Calculated band gaps for crystals that contain aluminium

The table below lists the band gaps of 16 crystals that contain aluminium, calculated with PBE0 in VASP. The geometries are taken from an earlier relaxation carried out with PBEsol. Unlike the other columns, the mean atomic mass comes from the formula alone and not from the calculations.

| crystal | band gap (eV) | mean atomic mass (u) |
|---|---|---|
| Al3GaO6 (R-3) | 7.484 | 24.7 |
| ZnAl2O4 (spinel) | 6.669 | 26.2 |
| AlGaO3 (R-3) | 6.517 | 28.9 |
| Al5GaN6 (C2/m) | 5.828 | 24.1 |
| La2YAlO6 (P3m1) | 4.922 | 49.0 |
| AlInO3 (P6_3/mmc) | 4.750 | 38.0 |
| Sc2AlGaN4 (I-4) | 4.734 | 30.3 |
| LaScAlBiO6 (I-4) | 4.176 | 51.6 |
| AlPS4 (I-4) | 4.085 | 31.0 |
| AlGa4In2P7 (Imm2) | 2.786 | 53.7 |
| AlGaIn2N4 (I-4) | 2.755 | 47.8 |
| ScZnAlC2 (P-4m2) | 2.184 | 32.3 |
| Y2Sc6AlGaN10 (P1) | 2.135 | 34.2 |
| Al2In5SbAs6 (Imm2) | 1.155 | 85.7 |
| AlGaIn2Sb4 (R3m) | 1.023 | 101.7 |
| Ti3AlN (Pm-3m) | 0.000 | 36.9 |

Of the crystals in the table, Al3GaO6 has the largest band gap, at 7.484 eV, and Ti3AlN has the smallest, at 0.000 eV. Crystals with a larger band gap tend to have a lower mean atomic mass, though the trend is not strict. Compare La2YAlO6 with ScZnAlC2. The former has the larger band gap, 4.922 eV against 2.184 eV, but its mean atomic mass is higher, 49.0 u against 32.3 u. Averaged over the 6 crystals that contain oxygen, the band gap is 5.753 eV, against 2.668 eV for the rest.